This report covers 12 crystals of space group I2_12_12_1. Their effective electron mass, formation energy and band gap were obtained from PBEsol calculations carried out in Quantum ESPRESSO and are given in the following table.

| crystal | electron mass (mₑ) | formation energy (eV/atom) | band gap (eV) |
|---|---|---|---|
| MgSiSbAs | 0.14 | -0.1320 | 0.56 |
| GaInAsP | 0.03 | -0.2559 | 0.37 |
| MgSiAsP | 0.34 | -0.3473 | 1.08 |
| MgZnC2N4 | 0.80 | -0.3495 | 3.69 |
| AlGaAsN | 0.14 | -0.5247 | 1.05 |
| Cd2SeS | 0.07 | -0.5886 | 0.67 |
| AlAgSeS | 0.17 | -0.6620 | 1.46 |
| Na2MgSeS | 0.26 | -1.0786 | 2.41 |
| ZrHfSiN4 | 0.54 | -1.4999 | 1.37 |
| LaTiNO2 | 1.09 | -2.8372 | 1.29 |
| LaZrNO2 | 0.63 | -2.8794 | 2.20 |
| LaHfNO2 | 0.64 | -2.9559 | 2.44 |

Where the effective electron mass is larger, the band gap is usually larger too. LaTiNO2 and Na2MgSeS form an exception: the larger effective electron mass belongs to LaTiNO2 (1.09 mₑ, compared with 0.26 mₑ), whereas its band gap (1.29 eV) is smaller than that of Na2MgSeS (2.41 eV). A similar departure is observed when MgSiAsP is compared with AlAgSeS. The effective electron mass is larger for MgSiAsP (0.34 mₑ) than for AlAgSeS (0.17 mₑ), whereas the band gap of MgSiAsP (1.08 eV) is smaller than that of AlAgSeS (1.46 eV). Along LaTiNO2 1.09 mₑ, LaZrNO2 0.63 mₑ, LaHfNO2 0.64 mₑ, where a single element descends its group, the effective electron mass rises at some steps and falls at others. A distinction can be drawn between the 3 crystals that contain lanthanum, with a mean effective electron mass of 0.79 mₑ, and the rest, with 0.28 mₑ. The band gaps reported here, calculated with PBEsol, are usually smaller than measured values.